The table below lists the Debye temperature, volume per atom and Poisson's ratio of 8 crystals that contain hafnium, all calculated with LDA in the unnamed code.

\begin{tabular}{lrrr}
\hline
crystal & elastic Debye temperature (K) & volume per atom (Å³) & Poisson's ratio \\
\hline
HfCd2SnO6 (C2/m) & 387.54 & 12.02 & 0.364 \\
ThHfSi2O8 (I-4m2) & 495.95 & 11.76 & 0.331 \\
HfSnPb2O6 (C2/m) & 388.26 & 13.23 & 0.312 \\
ZrHf3O8 (Cmmm) & 504.32 & 12.24 & 0.306 \\
HfPbO3 (cubic perovskite) & 415.87 & 13.61 & 0.286 \\
Hf4CN2 (I4/mmm) & 432.56 & 13.00 & 0.272 \\
HfN (rock salt) & 522.93 & 11.15 & 0.254 \\
HfTi3N4 (Pm-3m) & 770.21 & 9.69 & 0.233 \\
\hline
\end{tabular}

- The table shows an opposing tendency: a higher Poisson's ratio usually goes with a lower Debye temperature.
- With a Poisson's ratio of 0.331, ThHfSi2O8 outranks HfPbO3 at 0.286. Its Debye temperature, however, comes out higher: 495.95 K for ThHfSi2O8 against 415.87 K for HfPbO3.
- A further counterexample comes from ZrHf3O8 and Hf4CN2. ZrHf3O8 carries the higher Poisson's ratio (0.306 against 0.272), and still its Debye temperature comes out higher, at 504.32 K compared with 432.56 K for Hf4CN2.
- Between HfCd2SnO6, at 387.54 K, and HfTi3N4, at 770.21 K, lie the Debye temperatures of all the other crystals.